For each of 7 films with (11-20) faces, the electron affinity, ionisation energy and band gap given in the table were obtained from HSE06+D3(BJ) calculations carried out with VASP 6.6.1. The crystal structures used in these calculations had previously been relaxed with PBE.

| crystal | crystal structure | film | electron affinity (eV) | ionisation energy (eV) | band gap (eV) |
|---|---|---|---|---|---|
| GdInN2(11-20) | R-3m | 5.2 Å | 3.631 | 3.86 | 0.225 |
| Ga2SiTe(11-20) | P3m1 | 8.3 Å | 3.782 | 5.20 | 1.417 |
| GaInSb2(11-20) | P3m1 | 4.5 Å | 3.520 | 5.47 | 1.950 |
| Al4AsP3(11-20) | R3m | 7.9 Å | 4.068 | 6.11 | 2.047 |
| RbKH2(11-20) | R-3m | 4.1 Å | 0.829 | 4.12 | 3.288 |
| ZnCd2S3(11-20) | P3m1 | 4.1 Å | 3.404 | 6.71 | 3.305 |
| LiCl(11-20) | wurtzite | 9.8 Å | 1.415 | 8.57 | 7.152 |

For most pairs of crystals in the table, the one with the larger band gap also has the higher ionisation energy. One departure from the trend concerns RbKH2(11-20) and GaInSb2(11-20). With 3.288 eV against 1.950 eV, RbKH2(11-20) has the larger band gap, but its ionisation energy (4.12 eV) is lower than that of GaInSb2(11-20) (5.47 eV). For RbKH2(11-20) the band gap is 3.288 eV, for ZnCd2S3(11-20) it is 3.305 eV, practically the same. Their ionisation energy, however, is 4.12 eV and 6.71 eV respectively.